**Crystals of space group I-42d that contain selenium and their lattice parameter c and volume per atom**

Below are the lattice parameter c and volume per atom of 7 crystals of space group I-42d that contain selenium. All values come from LDA calculations run in SIESTA.

| crystal | c (Å) | volume per atom (Å³) |
|---|---|---|
| MgCdSe2 | 11.94 | 26.247 |
| InAgSe2 | 11.84 | 27.017 |
| TlCuSe2 | 11.79 | 25.071 |
| InCuSe2 | 11.62 | 23.963 |
| GaCuSe2 | 11.08 | 21.462 |
| GaAgSe2 | 10.95 | 23.897 |
| AlAgSe2 | 10.88 | 23.570 |

Ranked by lattice parameter c, MgCdSe2 stands at the top with 11.94 Å and AlAgSe2 at the bottom with 10.88 Å. Looking across the table, lattice parameter c and volume per atom tend to rise together, although the trend is not strict. For MgCdSe2 and InAgSe2, things go the other way: MgCdSe2 leads in lattice parameter c with 11.94 Å against 11.84 Å, but its volume per atom is smaller, at 26.247 Å³ compared with 27.017 Å³. Going down the group in AlAgSe2 10.88 Å, GaAgSe2 10.95 Å, InAgSe2 11.84 Å, the lattice parameter c increases every time.